Calculations with PBE in VASP 6.6.1 gave the effective electron mass and lattice parameter a of 11 crystals of space group F-43m that contain oxygen, which are listed in the table.

| crystal | electron mass (mₑ) | a (Å) |
|---|---|---|
| BaSeO4 | 0.4 | 7.7176 |
| NaLaMgMoO6 | 1.0 | 7.8721 |
| LaAlSnPbO6 | 0.4 | 7.9349 |
| RbLaMgMoO6 | 1.1 | 8.0085 |
| SrYTaZnO6 | 0.8 | 8.0094 |
| SrCaZrTiO6 | 0.6 | 8.0664 |
| ZnCdCo4O8 | 1.1 | 8.3097 |
| NaLaHfPbO6 | 0.4 | 8.3390 |
| BaSrZrHfO6 | 0.5 | 8.3688 |
| LiAlIr4O8 | 0.6 | 8.6128 |
| Sc4ZnCdO8 | 0.4 | 8.9608 |

Across the table, the lattice parameter a ranged from 7.7176 Å for BaSeO4 to 8.9608 Å for Sc4ZnCdO8. The effective electron mass and the lattice parameter a showed no evident connection across these crystals.